Computed Young's modulus and longitudinal speed of sound for crystals of space group F-43m

What follows is a set of 16 crystals of space group F-43m, with the Young's modulus and longitudinal speed of sound of each worked out by calculation with SevenNet-l3i5 in SevenNet.

```
crystal     Young's modulus (GPa)  longitudinal speed of sound (km/s)
CsLiCrO4                     24.6                                3.60
Mn4ZnCdS8                    49.3                                4.84
TaMnAlIr                     59.6                                4.03
VCr4CuS8                     91.8                                5.93
MgZnRh4O8                    93.5                                5.72
BaSrLiReO6                  110.2                                4.77
MgIn4CdO8                   131.9                                5.70
MgZnIn4O8                   147.6                                5.91
MgGa4CdO8                   155.2                                6.48
MgSc4ZnO8                   175.3                                7.74
HfTaW4                      182.0                                4.43
MgAl4CdO8                   197.9                                8.15
BaSrZrTiO6                  205.0                                6.93
BaNaZrTaO6                  210.2                                6.64
BaSrTiSnO6                  225.2                                6.73
MgZnAl4O8                   242.6                                8.89
```

Where the Young's modulus is higher, the longitudinal speed of sound is usually higher as well. One pair that breaks the pattern is HfTaW4 and VCr4CuS8. Although HfTaW4 has a higher Young's modulus (182.0 GPa, compared with 91.8 GPa for VCr4CuS8), its longitudinal speed of sound is lower (4.43 km/s, compared with 5.93 km/s). Of all the crystals here, MgZnAl4O8 has the highest Young's modulus, at 242.6 GPa, and CsLiCrO4 the lowest Young's modulus, at 24.6 GPa.